The table lists the density, lattice parameter c and mean nearest-neighbour distance of 9 crystals of the CdI2 type that contain platinum, as calculated with EAM in LAMMPS 22 Jul 2025. Values of mean atomic mass are taken from the formula and were not calculated.

```json
[
  {"crystal": "Co2Pt", "density (g/cm³)": 13.990, "c (Å)": 6.278, "mean atomic mass (u)": 104.32, "mean nearest-neighbour distance (Å)": 2.53},
  {"crystal": "Cu2Pt", "density (g/cm³)": 14.331, "c (Å)": 6.328, "mean atomic mass (u)": 107.39, "mean nearest-neighbour distance (Å)": 2.55},
  {"crystal": "Ag2Pt", "density (g/cm³)": 14.353, "c (Å)": 7.124, "mean atomic mass (u)": 136.94, "mean nearest-neighbour distance (Å)": 2.78},
  {"crystal": "Ni2Pt", "density (g/cm³)": 14.368, "c (Å)": 6.197, "mean atomic mass (u)": 104.16, "mean nearest-neighbour distance (Å)": 2.50},
  {"crystal": "Pd2Pt", "density (g/cm³)": 15.385, "c (Å)": 6.782, "mean atomic mass (u)": 135.97, "mean nearest-neighbour distance (Å)": 2.74},
  {"crystal": "NiPt2", "density (g/cm³)": 18.319, "c (Å)": 6.472, "mean atomic mass (u)": 149.62, "mean nearest-neighbour distance (Å)": 2.60},
  {"crystal": "CuPt2", "density (g/cm³)": 18.348, "c (Å)": 6.527, "mean atomic mass (u)": 151.24, "mean nearest-neighbour distance (Å)": 2.63},
  {"crystal": "PdPt2", "density (g/cm³)": 18.494, "c (Å)": 6.804, "mean atomic mass (u)": 165.53, "mean nearest-neighbour distance (Å)": 2.74},
  {"crystal": "AuPt2", "density (g/cm³)": 20.581, "c (Å)": 7.038, "mean atomic mass (u)": 195.71, "mean nearest-neighbour distance (Å)": 2.76}
]
```

Crystals with a higher mean atomic mass mostly have a higher density as well. One exception is given by Cu2Pt and Ni2Pt, with values of mean atomic mass of 107.39 u and 104.16 u and values of density of 14.331 g/cm³ and 14.368 g/cm³. Here the crystal with the higher mean atomic mass, Cu2Pt, has the lower density. The density ranges from 13.990 g/cm³ for Co2Pt to 20.581 g/cm³ for AuPt2.